## Crystals of three elements: mean nearest-neighbour distance, longitudinal speed of sound, shear modulus and bulk modulus

The table lists the mean nearest-neighbour distance, longitudinal speed of sound, shear modulus and bulk modulus of 11 crystals of three elements, calculated with rigid-ion Morse in LAMMPS.

| crystal | structure | mean nearest-neighbour distance (Å) | longitudinal speed of sound (km/s) | shear modulus (GPa) | bulk modulus (GPa) |
|---|---|---|---|---|---|
| Sr4ZrO6 | R-3c | 2.28 | 4.855 | 33 | 73.48 |
| SrCa2O3 | Immm | 2.36 | 5.421 | 25 | 77.31 |
| Zn5CoO6 | P3m1 | 1.96 | 5.851 | 38 | 144.95 |
| MnZn3O4 | Pm-3m | 2.12 | 6.631 | 100 | 168.18 |
| Mg2Ge3O8 | P6_3mc | 1.90 | 7.308 | 67 | 167.68 |
| MgNi3O4 | Pm-3m | 2.10 | 7.530 | 112 | 186.43 |
| SnSiO4 | Pnc2 | 1.71 | 7.568 | 107 | 175.35 |
| Mg4Zn3O7 | Cm | 2.10 | 7.852 | 106 | 176.97 |
| Mg4Zn3O7 | Imm2 | 2.09 | 7.852 | 106 | 176.94 |
| Mg2NiO3 | Immm | 2.11 | 8.331 | 106 | 176.12 |
| MgGeO3 | Pnma | 1.92 | 8.692 | 126 | 219.26 |

A higher shear modulus mostly goes with a higher bulk modulus. Compared with Mg4Zn3O7 (Cm), SnSiO4 has the higher shear modulus (107 GPa against 106 GPa) and still the lower bulk modulus (175.35 GPa against 176.97 GPa). Of the crystals listed, MgGeO3 has the highest bulk modulus, at 219.26 GPa, and Sr4ZrO6 the lowest, at 73.48 GPa. A mean bulk modulus of 183.90 GPa holds for the 6 crystals that contain magnesium, and one of 127.85 GPa for the others.